We have now calculated the effective hole mass, minimum direct gap and electron affinity for 11 single layers, using LDA in VASP, and the results are collected in the table.

```
crystal   hole mass (mₑ)  minimum direct gap (eV)  electron affinity (eV)
CuI                0.434                    2.081                     2.7
HfO2               1.562                    5.182                     3.3
ZnCd3Br8           0.814                    3.321                     3.9
CdI2               0.622                    2.581                     4.0
ZnCd3I8            0.501                    2.193                     4.1
In2Se3             0.422                    1.264                     4.4
As2Se3             0.512                    0.840                     4.6
Sc2SnTe4           0.355                    0.806                     4.8
PtSnSe4            0.386                    1.236                     4.9
SnSe2              0.332                    1.061                     5.4
ZrSnO4             1.708                    3.105                     5.6
```

None of the other crystals reaches the effective hole mass of ZrSnO4, which is 1.708 mₑ, and none goes below that of SnSe2, which is 0.332 mₑ. Where the minimum direct gap is larger, the effective hole mass is usually larger too. The trend does not hold for In2Se3 compared with As2Se3. With 1.264 eV against 0.840 eV, In2Se3 has the larger minimum direct gap, but its effective hole mass of 0.422 mₑ is smaller than that of As2Se3, which is 0.512 mₑ. For the 4 crystals that contain selenium, the effective hole mass comes to 0.413 mₑ on average, against 0.857 mₑ for the remaining ones.